Calculated density and elastic constant C12 for crystals of space group R3m that contain selenium

Using SevenNet and the SevenNet-0 method, we computed the density and elastic constant C12 for 9 crystals of space group R3m that contain selenium, and the table gathers them in one place.

| crystal | density (g/cm³) | C12 (GPa) |
|---|---|---|
| Na2Li2SeS | 2.20 | 21.46 |
| Na2Li2TeSe | 2.89 | 16.72 |
| CaInAsSe | 3.89 | 25.32 |
| MgZnSe2 | 4.07 | 36.55 |
| ScInSe2 | 5.02 | 21.90 |
| Cd3PbSe4 | 5.57 | 31.61 |
| AlAuSe2 | 5.93 | 71.74 |
| InAuTeSe | 6.85 | 27.93 |
| CdPbTeSe | 7.51 | 35.71 |

The elastic constant C12 ranges from 16.72 GPa for Na2Li2TeSe up to 71.74 GPa for AlAuSe2. As a rule of thumb, the elastic constant C12 follows the density here. A crystal whose density is higher mostly has an elastic constant C12 that is higher. The tendency does not hold everywhere. Compared with MgZnSe2, InAuTeSe has a higher density (6.85 g/cm³ against 4.07 g/cm³) but a lower elastic constant C12 (27.93 GPa against 36.55 GPa).